Calculated maximum zone-centre phonon frequency without LO shift, density of states near the Fermi level and mean nearest-neighbour distance for crystals of space group P4/mmm

For 9 crystals of space group P4/mmm, the table reports the maximum zone-centre phonon frequency without LO shift, density of states near the Fermi level and mean nearest-neighbour distance. These are calculated values: the unnamed code was used with r2SCAN throughout. The mean atomic mass needs no calculation. It is given by the formula of each crystal.

| crystal | mean atomic mass (u) | max. phonon at Γ, no LO shift (cm⁻¹) | DOS within 0.2 eV of the Fermi level (states/eV per atom) | mean nearest-neighbour distance (Å) |
|---|---|---|---|---|
| NbMo3 | 95.19 | 270 | 0.49 | 2.7575 |
| Nb5V4W | 85.21 | 248 | 1.57 | 2.7431 |
| ZnAl7 | 31.78 | 342 | 0.33 | 2.8094 |
| Hf2TaNbC4 | 84.86 | 657 | 0.26 | 2.2540 |
| Ti2AlIr | 78.73 | 330 | 0.89 | 2.7104 |
| La2CuAg | 112.31 | 108 | 0.89 | 3.1896 |
| Nb5WMo4 | 103.22 | 261 | 0.63 | 2.7871 |
| ZnSnPF | 58.52 | 373 | 0.36 | 2.3501 |
| Ti4CN3 | 30.69 | 633 | 0.38 | 2.1126 |

Nb5V4W has the highest density of states near the Fermi level in this set, 1.57 states/eV per atom, while Hf2TaNbC4 has the lowest, 0.26 states/eV per atom. Looking at the density of states near the Fermi level and the maximum zone-centre phonon frequency without LO shift side by side, one tends to fall as the other rises. Compare Ti4CN3 with ZnAl7. Although Ti4CN3 has the higher density of states near the Fermi level (0.38 states/eV per atom, against 0.33 states/eV per atom for ZnAl7), its maximum zone-centre phonon frequency without LO shift of 633 cm⁻¹ is higher than the 342 cm⁻¹ of ZnAl7.